This page collects 11 crystals that contain phosphorus together with their volume per atom and density, which we calculated with PBE using GPAW. The mean atomic mass is not a result of the calculations but follows directly from the chemical formula.

| crystal | structure | volume per atom (Å³) | density (g/cm³) | mean atomic mass (u) |
|---|---|---|---|---|
| SrSnP | P-6m2 | 28.488 | 4.611 | 79 |
| AlB3P4 | P-43m | 13.973 | 2.723 | 23 |
| AlGa3AsP3 | Amm2 | 21.836 | 3.840 | 50 |
| MgAgP | Pnma | 17.772 | 5.081 | 54 |
| Rb6AsP | P-6m2 | 43.612 | 2.945 | 77 |
| AlGaPN | Pmm2 | 15.713 | 3.743 | 35 |
| AlIn4SbP4 | Cm | 26.787 | 4.537 | 73 |
| Al2AsP | P4/mmm | 17.532 | 3.785 | 40 |
| Ga4As3P | I-42m | 23.264 | 4.770 | 67 |
| LaFe4P12 | Im-3 | 14.207 | 5.046 | 43 |
| Cs4SnPCl3 | P-6m2 | 48.279 | 3.010 | 88 |

Cs4SnPCl3 shows the largest volume per atom in this set, 48.279 Å³, and AlB3P4 the smallest, 13.973 Å³. Crystals with a larger volume per atom mostly have a higher mean atomic mass as well, although the trend is not strict. The tendency does not hold for AlGa3AsP3 and MgAgP. Although the volume per atom of AlGa3AsP3 is larger (21.836 Å³ against 17.772 Å³), its mean atomic mass is lower than that of MgAgP (50 u against 54 u).